### Table of elastic constant C13 and Debye temperature for crystals that contain carbon

The table holds elastic constant C13 and Debye temperature for 10 crystals that contain carbon. The values come from PBE calculations run in CP2K 2026.2.

| crystal | C13 (GPa) | elastic Debye temperature (K) |
|---|---|---|
| SiC (R-3m) | 41.2 | 1093.0 |
| Hf2SiC (P4/mmm) | 56.5 | 405.7 |
| GePb2C (R3m) | 29.7 | 181.0 |
| VGaC2 (R3m) | 95.0 | 523.7 |
| SiPbC2 (I-42d) | 94.7 | 519.2 |
| HfSiC2 (P3m1) | 120.8 | 421.8 |
| TaGaC2 (R3m) | 91.2 | 389.8 |
| HfSiC2 (P-4m2) | 125.8 | 366.1 |
| TaNbCN (P4/mmm) | 137.3 | 598.4 |
| TiNbPC (P4/mmm) | 68.8 | 649.2 |

Knowing the elastic constant C13 of a crystal in this table says little about its Debye temperature. Debye temperature ranges from 181.0 K for GePb2C to 1093.0 K for SiC.